## Distance to the site's neighbours and maximum gap near the Fermi level of point defects in crystals that contain antimony

The table below gives distance to the site's neighbours and maximum gap near the Fermi level for 10 point defects in crystals that contain antimony. All values were obtained from PBEsol calculations carried out in VASP.

| crystal | crystal structure | defect | mean distance to neighbours (Å) | max. gap near the Fermi level (eV) |
|---|---|---|---|---|
| Na3Sb | P6_3/mmc | Sr-doped, cell of 24 atoms | 3.506 | 0.35 |
| BiSb3Te6 | – | Pb-doped, sheet, cell of 20 atoms | 3.161 | 0.71 |
| GeSb2Te4 | – | 12.5% Pb, sheet | 3.150 | 0.43 |
| Sb4Te4SeS | – | Sn-doped, sheet, cell of 20 atoms | 3.041 | 0.56 |
| Al6SbAs4P | C222 | 25% Te | 2.732 | 0.75 |
| Al3SbAs2 | Imm2 | Te-doped, cell of 30 atoms | 2.727 | 1.07 |
| InAlSb2 | P-4m2 | Ga-doped, −2.25% biaxial strain in the (001) plane, cell of 32 atoms | 2.649 | 0.43 |
| Sr4Sb2O | I4/mmm | 25% Bi | 2.605 | 0.27 |
| Al3InSb4 | P-43m | 6.25% Ge | 2.512 | 0.80 |
| AlGa3Sb2As2 | P-4m2 | 8.33% Zn | 2.462 | 0.31 |

The values of the maximum gap near the Fermi level span a range between Sr4Sb2O with 25% Bi, at 0.27 eV, and Te-doped Al3SbAs2, at 1.07 eV. For these crystals, knowing the distance to the site's neighbours says little about the maximum gap near the Fermi level.